Computed mean nearest-neighbour distance and ionisation energy for a set of single layers that contain oxygen

For 11 single layers that contain oxygen, the mean nearest-neighbour distance and ionisation energy were calculated with optB88-vdW in SIESTA. The values are given below.

| crystal | mean nearest-neighbour distance (Å) | ionisation energy (eV) |
|---|---|---|
| MoO3 | 1.7850 | 8.526 |
| MoBr2O2 | 2.0552 | 6.712 |
| ZrHfO4 | 2.1094 | 7.934 |
| Zr2HfSnO8 | 2.1194 | 8.052 |
| ZrSnO4 | 2.1297 | 8.170 |
| SnO2 | 2.1420 | 8.466 |
| SnO | 2.1886 | 5.412 |
| InClO | 2.3099 | 7.886 |
| Tl2O | 2.5854 | 4.782 |
| K2O | 2.6252 | 1.357 |
| Cs2O | 2.8426 | 1.485 |

Cs2O has the largest mean nearest-neighbour distance (2.8426 Å) and MoO3 the smallest mean nearest-neighbour distance (1.7850 Å). As a rule, the ionisation energy falls as the mean nearest-neighbour distance rises in this table. SnO2 and MoBr2O2 run against this. SnO2 has the larger mean nearest-neighbour distance (2.1420 Å against 2.0552 Å), but its ionisation energy, 8.466 eV, is higher than the 6.712 eV of MoBr2O2. For Tl2O and K2O, the mean nearest-neighbour distances nearly coincide at 2.5854 Å and 2.6252 Å, whereas the ionisation energy is 4.782 eV for Tl2O and 1.357 eV for K2O.